# Calculated elastic constant C44, band gap, bulk modulus and Poisson's ratio: crystals that contain nitrogen

Below are elastic constant C44, band gap, bulk modulus and Poisson's ratio for 11 crystals that contain nitrogen. The values were computed with optB86b-vdW, using VASP.

```
crystal    structure  C44 (GPa)  band gap (eV)  bulk modulus (GPa)  Poisson's ratio
AlN        rock salt      304.2            4.6                 261            0.168
ScN        rock salt      167.6            0.0                 210            0.189
Sc2AlN3        P-3m1      145.5            0.4                 221            0.215
Sc2InN3        P-3m1      100.5            1.0                 196            0.242
AlN      zinc blende      182.3            3.3                 199            0.246
InN        rock salt      117.3            0.0                 169            0.254
HfN        rock salt      117.0            0.0                 283            0.257
GaN      zinc blende      149.7            1.7                 181            0.258
Al4PN3         P-43m      116.0            0.0                 153            0.266
InN      zinc blende       76.2            0.0                 128            0.327
In4PN3         P-43m       55.2            0.0                 104            0.329
```

The bulk modulus of HfN, 283 GPa, is the highest in the table. That of In4PN3, 104 GPa, is the lowest. The table shows a tendency toward a lower Poisson's ratio in crystals with a higher bulk modulus. The tendency does not hold for HfN and ScN. Although the bulk modulus of HfN (283 GPa) is higher than that of ScN (210 GPa), its Poisson's ratio (0.257) is higher than that of ScN (0.189). The 4 crystals that contain indium have a mean bulk modulus of 149 GPa, the others one of 215 GPa.